# Table of basal-plane Drude plasma energy, product of resistivity and mean free path and shear modulus for crystals that contain iridium

For 17 crystals that contain iridium, we calculated the basal-plane Drude plasma energy, product of resistivity and mean free path and shear modulus with PBEsol, using VASP 6.6.1. The results are collected in the table. Keep in mind that the mean atomic mass is given by the formula. It is not an output of the calculations.

```
crystal            basal-plane Drude plasma energy (eV)  mean atomic mass (u)  resistivity × mean free path (×10⁻¹⁶ Ω m²)  shear modulus (GPa)
Al3NiIrRu (P3m1)                                   4.65                  72.2                                      13.266                88.52
Al3CoIr2 (P-3m1)                                   4.28                  87.4                                      19.063               104.76
Al3NiPtIr (P4mm)                                   5.39                  87.8                                      12.714                75.88
AlCuIr (P3m1)                                      5.91                  94.2                                      10.294                82.43
IrRuSiGe (P4mm)                                    6.06                  98.5                                      10.235                61.55
AlIrMo2 (P4/mmm)                                   4.34                 102.8                                      16.612               109.71
NbCu2Ir (P4/mmm)                                   6.19                 103.1                                       7.046                51.49
Cu2Ir (CdI2 type)                                  6.96                 106.4                                       7.965                96.21
CuAgIrRu (P4mm)                                    5.46                 116.2                                       9.922               105.17
AlCuIr2 (P3m1)                                     5.30                 118.7                                       9.833               119.70
CuIr (P4/mmm)                                      8.06                 127.9                                       4.375                82.11
CuPtIrRu (P4mm)                                    6.27                 138.0                                       7.901               147.74
TaAlIr2 (P4/mmm)                                   6.64                 148.1                                       9.010               143.63
TiIr3 (I4/mmm)                                     5.09                 156.1                                       8.767               187.69
NiIr3 (P4/mmm)                                     7.82                 158.8                                       4.864               193.36
CuIr3 (P-6m2)                                      7.25                 160.1                                       5.631               135.46
PtRhIr2 (I4/mmm)                                   8.71                 170.6                                       4.018               179.33
```

With 193.36 GPa, the shear modulus of NiIr3 is the highest in this table. The shear modulus of NbCu2Ir, 51.49 GPa, is the lowest. Crystals with a higher shear modulus tend to have a higher mean atomic mass as well. Al3NiIrRu and NbCu2Ir go against this tendency. The shear modulus is 88.52 GPa for Al3NiIrRu and 51.49 GPa for NbCu2Ir, so it is higher for Al3NiIrRu, but the mean atomic mass of Al3NiIrRu is lower: 72.2 u compared with 103.1 u.